# Maximum shift of a host atom, defect formation energy and outward shift of the neighbours, calculated for point defects in crystals that contain sulfur

Using MACE-MPA-0 in MACE 0.3.16, the maximum shift of a host atom, defect formation energy and outward shift of the neighbours were calculated for 15 point defects in crystals that contain sulfur, and the results are tabulated below.

\begin{tabular}{lrrrrr}
\hline
crystal & crystal structure & defect & max. shift of a host atom (Å) & defect formation energy (eV) & mean outward shift of neighbours (Å) \\
\hline
NiS & NiAs type & S vacancy, cell of 35 atoms & 0.2 & 0.023 & 0.11 \\
Cu3AsS4 & P-43m & As-on-S antisite, cell of 32 atoms & 0.1 & 0.559 & 0.09 \\
Zn3Hg3Te2Se3S & P31m & Se vacancy, cell of 35 atoms & 2.3 & 1.288 & -0.26 \\
Be3CdSe3S & R3m & Cd vacancy, cell of 31 atoms & 0.2 & 1.306 & -0.20 \\
ZnCu2SnSe2S2 & Fmm2 & S vacancy, cell of 31 atoms & 0.7 & 1.787 & 0.36 \\
NaCu4S4 & P-3m1 & Na vacancy, cell of 35 atoms & 0.1 & 1.790 & -0.01 \\
Co2NiS4 & spinel & S vacancy, cell of 27 atoms & 0.3 & 1.975 & 0.13 \\
CdPb5TeS5 & Cm & Pb vacancy (site 3 of 5), cell of 23 atoms & 0.2 & 2.004 & 0.06 \\
PdS2 & – & S vacancy, sheet, cell of 23 atoms & 0.5 & 2.027 & -0.17 \\
Mg2Hg3Te4S & Cm & Mg vacancy (next to 4 Te), cell of 29 atoms & 0.3 & 2.250 & -0.21 \\
LiGaS2 & R3m & Li vacancy, cell of 27 atoms & 0.2 & 2.943 & -0.13 \\
La4MgS6O & P6\_3mc & Mg-on-La antisite (10-fold site), cell of 24 atoms & 0.3 & 3.204 & -0.29 \\
Zn4SeS3 & P3m1 & S vacancy (site 3 of 3), cell of 31 atoms & 0.8 & 3.937 & -0.21 \\
NaLuS2 & R-3m & S vacancy, cell of 27 atoms & 0.2 & 4.373 & 0.15 \\
Ce2ZrS6 & P-3m1 & Zr vacancy, cell of 35 atoms & 0.9 & 5.879 & 0.25 \\
\hline
\end{tabular}

The largest outward shift of the neighbours belongs to the S vacancy in ZnCu2SnSe2S2 and the smallest outward shift of the neighbours to the Mg-on-La antisite in La4MgS6O. The outward shift of the neighbours does not follow the maximum shift of a host atom in any clear way here. Averaged over the 3 crystals that contain copper, the outward shift of the neighbours is 0.15 Å. The remaining crystals average -0.06 Å. Only neutral defects are considered, with atoms exchanged with the pure elements.